We calculate the density of states near the Fermi level and Fermi velocity of 14 crystals with the Heusler structure with PBE, using FLEUR, and collect the results below. We relax all structures with PBEsol before these calculations. The mean atomic mass does not come from the calculations. It follows directly from the formula.

| crystal | mean atomic mass (u) | DOS within 0.2 eV of the Fermi level (states/eV per atom) | mean Fermi velocity (×10⁵ m/s) |
|---|---|---|---|
| FeCoNi2 | 58.0 | 1.715 | 1.99 |
| ZnCo2Ge | 64.0 | 0.653 | 2.58 |
| Ni2RuPb | 106.4 | 1.351 | 1.61 |
| AuPd2Ge | 120.6 | 0.570 | 6.37 |
| CrBe2Co | 32.2 | 0.868 | 3.49 |
| Li2MgIn | 38.3 | 0.300 | 10.20 |
| Li2MgPb | 61.3 | 0.248 | 8.72 |
| CrAlCo2 | 49.2 | 0.918 | 1.34 |
| AlGaNi2 | 53.5 | 0.420 | 7.23 |
| MgInNi2 | 64.1 | 0.585 | 5.84 |
| LiAg2Ge | 73.8 | 0.240 | 10.52 |
| LiGa2Ru | 61.9 | 0.405 | 7.18 |
| RuWMo2 | 119.2 | 1.237 | 3.73 |
| Al2CoCu | 44.1 | 0.517 | 5.49 |

FeCoNi2 has the highest density of states near the Fermi level in the table, at 1.715 states/eV per atom, and LiAg2Ge the lowest, at 0.240 states/eV per atom. In general, where the density of states near the Fermi level is higher, the Fermi velocity is lower. Compare FeCoNi2 and CrAlCo2. The density of states near the Fermi level of FeCoNi2 is higher, 1.715 states/eV per atom against 0.918 states/eV per atom, yet its Fermi velocity of 1.99 ×10⁵ m/s is higher than the 1.34 ×10⁵ m/s of CrAlCo2.